Density of states near the Fermi level and work function across a set of films that contain carbon

The table lists the density of states near the Fermi level and work function of 11 films that contain carbon, all calculated with optB88-vdW in CP2K. The crystal structures were relaxed beforehand with r2SCAN, a different method from the one used here.

| crystal | crystal structure | film | DOS within 0.2 eV of the Fermi level (states/eV per atom) | work function (eV) |
|---|---|---|---|---|
| Zr2NbCN2(010) | Imm2 | 4.5 Å | 0.435 | 3.1 |
| HfTiCN(110) | P4/mmm | 8.8 Å | 0.240 | 3.4 |
| Zr2CN(11-20) | R-3m | 8.2 Å | 0.275 | 3.4 |
| Nb2C(100) | Pnma | 10.9 Å | 0.737 | 3.5 |
| ZrNbC2(11-20) | R-3m | 4.8 Å | 0.560 | 4.0 |
| TiNbC2(110) | P4/mmm | 6.6 Å | 0.249 | 4.0 |
| TiTaCN(11-20) | R3m | 6.1 Å | 0.460 | 4.1 |
| NbC(001) | rock salt | 11.1 Å | 0.369 | 4.2 |
| TaSiC2(11-20) | R3m | 9.6 Å | 0.261 | 4.3 |
| HfNb2MoC4(010) | C2/m | 4.7 Å | 0.615 | 4.3 |
| Hf3Ti2C5(010) | Immm | 9.0 Å | 0.167 | 4.4 |

There is no clear pattern between work function and density of states near the Fermi level across these crystals. Split the table: the 6 crystals that contain niobium average 0.494 states/eV per atom in density of states near the Fermi level, the remaining ones 0.281 states/eV per atom.